Formation energy and effective electron mass of crystals that contain tantalum

For 14 crystals that contain tantalum, we calculated the formation energy and effective electron mass with r2SCAN in VASP, and the results are collected in the table below. Mean atomic masses were taken from the formulas and are not results of the calculations.

| crystal | structure | formation energy (eV/atom) | electron mass (mₑ) | mean atomic mass (u) |
|---|---|---|---|---|
| Lu2TaNbO8 | P2 | -3.5138 | 4.4 | 62.6 |
| ScTaO4 | I4_1/a | -3.4489 | 1.7 | 48.3 |
| Sc2TaNbO8 | Pnc2 | -3.3735 | 1.6 | 41.0 |
| Ta2CuO6 | P-42_1m | -2.5616 | 1.5 | 57.9 |
| LuTaO4 | C2/m | -3.4808 | 1.1 | 70.0 |
| TaAlO4 | Cmmm | -3.1926 | 0.9 | 45.3 |
| Ta2NbTl3B2O12 | Amm2 | -2.5069 | 0.7 | 64.1 |
| Li2TaNbO6 | R-3 | -2.9009 | 0.6 | 38.4 |
| TaAl2BiO8 | P2 | -2.5722 | 0.6 | 47.7 |
| TaNbS5 | P1 | -0.8619 | 0.6 | 62.0 |
| CaTaNO2 | P4mm | -2.6105 | 0.6 | 53.4 |
| Ta2O5 | Pmmn | -3.1008 | 0.5 | 63.1 |
| TaSbO5 | Cmmm | -2.0605 | 0.4 | 54.7 |
| TaGaPt | half-Heusler | -0.6958 | 0.2 | 148.6 |

- At 4.4 mₑ, the effective electron mass of Lu2TaNbO8 is the largest in the table. That of TaGaPt, 0.2 mₑ, is the smallest.
- Across the table, effective electron mass and formation energy broadly move in opposite directions.
- Exceptions do occur. Ta2NbTl3B2O12 has a larger effective electron mass than Ta2O5 (0.7 mₑ against 0.5 mₑ), yet its formation energy is higher (-2.5069 eV/atom against -3.1008 eV/atom).